# Table of density of states near the Fermi level, lattice parameter a and formation energy for crystals of space group R-3m

Calculations with vdW-DF-cx in VASP gave the density of states near the Fermi level, lattice parameter a and formation energy shown here for 10 crystals of space group R-3m.

<table>
<tr><th>crystal</th><th>DOS within 0.2 eV of the Fermi level (states/eV per atom)</th><th>a (Å)</th><th>formation energy (eV/atom)</th></tr>
<tr><td>PdPt</td><td>1.904</td><td>2.7548</td><td>-0.039</td></tr>
<tr><td>FePd</td><td>0.864</td><td>2.6734</td><td>0.043</td></tr>
<tr><td>AuPd</td><td>0.691</td><td>2.8286</td><td>-0.057</td></tr>
<tr><td>InAuN2</td><td>0.580</td><td>3.3104</td><td>0.885</td></tr>
<tr><td>CuPd</td><td>0.473</td><td>2.6882</td><td>-0.085</td></tr>
<tr><td>AgPd</td><td>0.473</td><td>2.7973</td><td>-0.057</td></tr>
<tr><td>Zr2Nb2CN3</td><td>0.357</td><td>3.1986</td><td>-1.378</td></tr>
<tr><td>Zr2Ti2CN3</td><td>0.341</td><td>3.1446</td><td>-1.690</td></tr>
<tr><td>Zr2Hf2CN3</td><td>0.294</td><td>3.2293</td><td>-1.775</td></tr>
<tr><td>SiSn</td><td>0.267</td><td>4.1850</td><td>0.230</td></tr>
</table>

The table shows a tendency for the lattice parameter a to be smaller in crystals whose density of states near the Fermi level is higher. The tendency does not hold in every case. Compare InAuN2 and Zr2Ti2CN3: the former has the higher density of states near the Fermi level (0.580 states/eV per atom against 0.341 states/eV per atom), but its lattice parameter a is larger (3.3104 Å against 3.1446 Å).

Density of states near the Fermi level: 0.691 states/eV per atom (AuPd) against 0.473 states/eV per atom (CuPd). Lattice parameter a: 2.8286 Å (AuPd) against 2.6882 Å (CuPd). Here too the density of states near the Fermi level of AuPd is higher and its lattice parameter a is larger, contrary to the tendency. Among the 5 crystals that contain palladium, the density of states near the Fermi level averages 0.881 states/eV per atom. The other crystals average 0.368 states/eV per atom. The density of states near the Fermi level is highest for PdPt (1.904 states/eV per atom) and lowest for SiSn (0.267 states/eV per atom).